The table lists the maximum gap near the Fermi level, change in volume per atom and distance to the site's neighbours of 8 point defects in crystals that contain aluminium, calculated with PBE in VASP.

| crystal | crystal structure | defect | max. gap near the Fermi level (eV) | change in volume (%) | mean distance to neighbours (Å) |
|---|---|---|---|---|---|
| Al3GaO6 | R3 | 16.7% Si | 3.2 | 1.7 | 1.8338 |
| RbKAl2Ge2O8 | P3 | 12.5% H | 2.0 | 6.3 | 1.9748 |
| AlGaO3 | C2/m | 16.7% Pb | 1.3 | 4.9 | 2.1555 |
| Sc3AlN4 | I4/mmm | O-doped, cell of 32 atoms | 0.5 | −0.4 | 2.2584 |
| AlGaSbAs | P3m1 | 25% Si | 0.3 | −0.7 | 2.4416 |
| Al5SbAs4 | R3m | S-doped, cell of 30 atoms | 0.2 | −0.2 | 2.5025 |
| Al4GaP5 | I-4 | 20% Se | 1.8 | 1.9 | 2.5420 |
| Al7As5P2 | R3m | Mg-doped, cell of 42 atoms | 1.3 | 0.8 | 2.5573 |

In most pairs, the crystal with the larger maximum gap near the Fermi level also has the larger change in volume per atom. The tendency fails for Al3GaO6 with 16.7% Si and AlGaO3 with 16.7% Pb. Although Al3GaO6 with 16.7% Si has the larger maximum gap near the Fermi level, 3.2 eV against 1.3 eV, its change in volume per atom of 1.7 % is smaller than the 4.9 % of AlGaO3 with 16.7% Pb.